The Debye temperature, density, mean nearest-neighbour distance and bulk modulus shown here were obtained from AM05 calculations in SIESTA for 10 crystals with the rock-salt structure.

| crystal | elastic Debye temperature (K) | density (g/cm³) | mean nearest-neighbour distance (Å) | bulk modulus (GPa) |
|---|---|---|---|---|
| KI | 127 | 3.0 | 3.57 | 10.27 |
| PbSe | 202 | 8.1 | 3.08 | 49.85 |
| KCl | 229 | 1.9 | 3.18 | 16.13 |
| TaGe | 300 | 11.9 | 2.60 | 165.20 |
| YS | 378 | 4.9 | 2.73 | 101.77 |
| TaB | 525 | 13.5 | 2.28 | 271.97 |
| CaO | 670 | 3.4 | 2.40 | 112.64 |
| MoC | 681 | 8.8 | 2.17 | 364.68 |
| ZrC | 714 | 6.7 | 2.33 | 236.64 |
| LiH | 1208 | 0.8 | 2.01 | 36.52 |

LiH came out with the highest Debye temperature, 1208 K, and KI with the lowest Debye temperature, 127 K. I found that a higher Debye temperature usually went together with a smaller mean nearest-neighbour distance. The trend was broken by KCl and PbSe: although the Debye temperature of KCl (229 K) was higher than that of PbSe (202 K), its mean nearest-neighbour distance (3.18 Å) was larger than that of PbSe (3.08 Å).